**Calculated maximum atomic spin moment, density and volume per atom for crystals that contain palladium**

For each of 8 crystals that contain palladium, the maximum atomic spin moment, density and volume per atom were calculated with PBEsol in VASP and entered in the table below.

| crystal | max. spin moment of an atom (μB) | density (g/cm³) | volume per atom (Å³) |
|---|---|---|---|
| Fe3Ni2Pd (C2/m) | 2.7 | 9.30 | 11.65 |
| Fe2Pd (P6_3/mmc) | 2.9 | 9.34 | 12.92 |
| Co5Pd3SiGe3 (P3m1) | 0.6 | 9.56 | 12.44 |
| Mn2PdRu (P4/mmm) | 3.3 | 9.82 | 13.41 |
| FeCo3Ni3Pd2 (P31m) | 2.7 | 9.91 | 11.58 |
| MnInPd2 (Heusler) | 3.9 | 10.13 | 15.69 |
| Ni5Pd2 (C2/m) | 0.7 | 10.28 | 11.68 |
| Fe3Pd5 (Pm) | 3.0 | 10.67 | 13.61 |

Sorting the table by maximum atomic spin moment shows the volume per atom increasing for the most part. An exception is FeCo3Ni3Pd2: its maximum atomic spin moment is larger than that of Co5Pd3SiGe3 (2.7 μB against 0.6 μB), yet its volume per atom is smaller (11.58 Å³ against 12.44 Å³). For the 3 crystals that contain nickel, the mean volume per atom comes to 11.64 Å³. The remaining crystals average 13.61 Å³.